### Computed maximum atomic spin moments of crystals that contain platinum

The table lists maximum atomic spin moments for 17 crystals that contain platinum, calculated at the PBEsol level with Quantum ESPRESSO 7.5. Values of mean atomic mass come from the chemical formula rather than from the calculations.

```
crystal             mean atomic mass (u)  max. spin moment of an atom (μB)
MnInNiPt (F-43m)                   105.9                             3.667
Mn3PtN (P-4m2)                      74.8                             2.462
FeNi2Pt (Pmm2)                      92.1                             3.010
Fe2CoPt2Ir3 (Pmm2)                 142.2                             2.962
NiPd2Pt2 (Cm)                      132.3                             0.867
MnFeCo5Pt (Pmmm)                    75.1                             2.666
Fe3NiPtIr (P4mm)                   102.3                             3.008
MnCoNi3Pt3 (Pmm2)                  109.4                             3.406
NiPt (Pmmn)                        126.9                             0.790
Fe3PtB4 (Pm)                        50.7                             1.341
Co3Cu3Pt2 (P4mm)                    94.7                             1.831
Fe2Ni2Pd3Pt (Pmm2)                  92.9                             3.173
Fe2Ni5Pt (Pmm2)                     75.0                             2.960
Co2PdPt (C2/m)                     104.8                             1.946
CoPt2 (I4/mmm)                     149.7                             2.048
Ni3Pt (R-3m)                        92.8                             0.766
Mn2FeNi4Pt (Pmm2)                   74.4                             3.062
```

The maximum atomic spin moment ranges from 0.766 μB for Ni3Pt to 3.667 μB for MnInNiPt. Knowing the mean atomic mass of a crystal here says little about its maximum atomic spin moment. A close mean atomic mass, 94.7 u against 92.9 u, does not give Co3Cu3Pt2 and Fe2Ni2Pd3Pt a close maximum atomic spin moment, which is 1.831 μB against 3.173 μB. For the 5 crystals that contain manganese, the mean maximum atomic spin moment comes to 3.053 μB, while the other crystals give 2.058 μB.